**Formation energy and mean nearest-neighbour distance for a set of crystals of space group P2_1/m**

This section reports formation energy and mean nearest-neighbour distance of 9 crystals of space group P2_1/m, computed with PBEsol in GPAW.

```
crystal    formation energy (eV/atom)  mean nearest-neighbour distance (Å)
Al6Te7                         -0.269                                 2.74
VCo2NiSi2                      -0.558                                 2.29
Ga6Se7                         -0.447                                 2.55
Hf2VC3                         -0.735                                 2.18
SrTeO3                         -2.009                                 2.02
NiPdSi2                        -0.577                                 2.33
NiPdGe2                        -0.433                                 2.39
PdPt3Si4                       -0.696                                 2.43
NiPdSn2                        -0.409                                 2.57
```

In this table the formation energy is highest for Al6Te7 and lowest for SrTeO3, with values of -0.269 eV/atom and -2.009 eV/atom. The formation energy and the mean nearest-neighbour distance broadly rise together: a higher formation energy usually comes with a larger mean nearest-neighbour distance. A counterexample is VCo2NiSi2 against PdPt3Si4: its formation energy is higher (-0.558 eV/atom against -0.696 eV/atom), but its mean nearest-neighbour distance of 2.29 Å is smaller than the 2.43 Å of PdPt3Si4. The formation energy increases steadily along the series NiPdSi2 -0.577 eV/atom, NiPdGe2 -0.433 eV/atom, NiPdSn2 -0.409 eV/atom.